Here I report calculated surface energy and mean nearest-neighbour distance for 11 films that contain tellurium. All values come from PET-OMat-S calculations carried out in UPET 0.3.1.

```
crystal	crystal structure	film	surface energy (J/m²)	mean nearest-neighbour distance (Å)
Fe2TeO6(001)	P4_2/mnm	13.4 Å	1.3	1.956
In2TeC(11-20)	R3m	6.0 Å	0.5	2.350
Mg3TeSeS(11-20)	P3m1	4.2 Å	0.3	2.488
Cd5TeSeS3(11-20)	R3m	6.4 Å	0.3	2.572
Mg4Te3Se(010)	Cm	6.8 Å	0.3	2.666
Ge5Te4S(010)	Cm	4.2 Å	0.2	2.701
KScTeS(11-20)	R3m	8.1 Å	0.3	2.725
ZnCdHgTe3(100)	Imm2	6.7 Å	0.2	2.742
MgCd3Te4(11-20)	R3m	4.6 Å	0.2	2.776
Ge2BiSbTe5(010)	Cm	12.3 Å	0.1	2.840
SnPb4TeSe4(010)	R3m	4.3 Å	0.2	2.856
```

In general, the surface energy is lower where the mean nearest-neighbour distance is larger, although the trend is not strict. Compare KScTeS(11-20) and Ge5Te4S(010). The mean nearest-neighbour distance of KScTeS(11-20) is larger (2.725 Å against 2.701 Å), but its surface energy is higher (0.3 J/m² against 0.2 J/m²), contrary to the tendency. The mean nearest-neighbour distance ranges from 1.956 Å for Fe2TeO6(001) to 2.856 Å for SnPb4TeSe4(010).